Gallium-doped crystals compared by change in volume per atom and substitution energy

This table covers 7 gallium-doped crystals. For each, it gives the change in volume per atom and substitution energy, calculated with PBE in VASP.

| crystal | crystal structure | defect | change in volume (%) | substitution energy (eV) |
|---|---|---|---|---|
| ZnCdSeS | R3m | Ga-doped, cell of 28 atoms | 1.57 | 0.9 |
| Sn2SeS3 | Ima2 | Ga-doped, cell of 24 atoms | -2.81 | 0.7 |
| Co3IrSi4 | R3 | Ga-doped, cell of 32 atoms | 0.73 | 0.5 |
| Si3Ge | R3m | Ga-doped, cell of 28 atoms | 0.13 | 0.6 |
| Si5GeC4 | Cm | Ga-doped, cell of 30 atoms | 0.83 | 0.3 |
| Mg2SiGeO6 | R3 | Ga-doped, cell of 40 atoms | 0.58 | 4.8 |
| CaCN2 | R-3m | Ga-doped, cell of 32 atoms | 2.91 | 4.3 |

Substitution energy and change in volume per atom vary without a clear pattern across the table. The largest change in volume per atom in the table belongs to Ga-doped CaCN2 (2.91 %). The smallest change in volume per atom belongs to Ga-doped Sn2SeS3 (-2.81 %). The energies are for neutral defects. Atoms are taken from or given to the pure elements.